**Mean nearest-neighbour distance and net spin moment per atom in a set of crystals of three elements**

We calculated the mean nearest-neighbour distance and net spin moment per atom of 17 crystals of three elements with LDA, using GPAW. The table shows the results.

| crystal | structure | mean nearest-neighbour distance (Å) | net moment per atom (μB) |
|---|---|---|---|
| FePd3Pt4 | P-4m2 | 2.678 | 0.57 |
| MnNiAg2 | P4/mmm | 2.629 | 1.04 |
| Mn2FePd3 | Cmmm | 2.614 | 1.77 |
| Mn4Ni3Pd | Im-3m | 2.475 | 0.00 |
| InTlCo4 | P-6m2 | 2.461 | 0.66 |
| Co4Cu3Ag | P-6m2 | 2.444 | 0.74 |
| AlCoRu | half-Heusler | 2.426 | 0.67 |
| MnFe3Co2 | P-3m1 | 2.383 | 1.89 |
| AlCoCu | half-Heusler | 2.343 | 0.00 |
| AlCoNi | half-Heusler | 2.323 | 0.45 |
| CoNiC2 | P4/mmm | 2.120 | 0.20 |
| Mg2CuO3 | P-3m1 | 2.072 | 0.17 |
| Mn3GaC | Pm-3m | 2.019 | 0.72 |
| Li2MnO2 | P-3m1 | 1.985 | 1.00 |
| YMnO3 | P6_3/mmc | 1.953 | 0.77 |
| ZnFeO2 | P-6m2 | 1.952 | 1.00 |
| VCrO4 | Cmmm | 1.879 | 0.49 |

No clear connection between the net spin moment per atom and the mean nearest-neighbour distance can be seen in this table.